Collected here are 8 films with (100) faces together with their ionisation energy, band gap and electron affinity, as calculated in GPAW 26.7.0 with PBE0@PBE. All structures had been relaxed with PBE before the properties were calculated with a different method.

```
crystal        crystal structure    film  ionisation energy (eV)  band gap (eV)  electron affinity (eV)
CaCdF4(100)                 Pmmn   3.9 Å                     9.6          6.962                     2.6
HfO2(100)                 Pca2_1   5.3 Å                     8.9          6.634                     2.3
ZrO2(100)                 Pca2_1  10.6 Å                     8.7          6.392                     2.3
SiGeO4(100)                 Cmmm   6.1 Å                    10.0          5.547                     4.5
MgSiN2(100)               Pna2_1  10.6 Å                     6.1          4.158                     1.9
Ge4Se5S3(100)                 C2  15.3 Å                     6.8          2.988                     3.8
SrZnPF(100)               P4/nmm   8.1 Å                     4.8          2.731                     2.0
CdSn2O3(100)                C2/m   4.6 Å                     5.4          2.438                     2.9
```

The ionisation energy and the band gap largely go together: a higher ionisation energy usually comes with a larger band gap. SiGeO4(100) and HfO2(100) provide a counterexample. The ionisation energy of SiGeO4(100) is higher (10.0 eV against 8.9 eV), but the band gap of SiGeO4(100) is smaller (5.547 eV against 6.634 eV). The largest band gap belongs to CaCdF4(100) (6.962 eV) and the smallest to CdSn2O3(100) (2.438 eV).